# Calculated lattice parameter c and minimum direct gap of crystals of space group R3m that contain fluorine

The table lists lattice parameter c and minimum direct gap for 7 crystals of space group R3m that contain fluorine, calculated with PBE in GPAW.

| crystal | c (Å) | minimum direct gap (eV) |
|---|---|---|
| Cs2GaTlBr3F3 | 18.3358 | 1.524 |
| Cs2GaTlCl3F3 | 17.8249 | 1.790 |
| BaZrO2F2 | 20.4733 | 4.199 |
| Cs2GaTlI3F3 | 18.7300 | 1.291 |
| BaSnO2F2 | 20.2077 | 2.141 |
| Sr2ClF3 | 24.7076 | 5.840 |
| BaCeO2F2 | 20.8098 | 1.867 |

The largest lattice parameter c in the table belongs to Sr2ClF3 (24.7076 Å), the smallest to Cs2GaTlCl3F3 (17.8249 Å). Where the lattice parameter c is larger, the minimum direct gap is usually larger too. Cs2GaTlI3F3 and Cs2GaTlCl3F3 do not follow this tendency. Cs2GaTlI3F3 has the larger lattice parameter c (18.7300 Å against 17.8249 Å), but its minimum direct gap is smaller (1.291 eV against 1.790 eV). Along the series Cs2GaTlCl3F3 17.8249 Å, Cs2GaTlBr3F3 18.3358 Å, Cs2GaTlI3F3 18.7300 Å, where one element moves down its group, the lattice parameter c rises at each step. The mean lattice parameter c is 18.2969 Å among the 3 crystals that contain gallium and 21.5496 Å among the rest.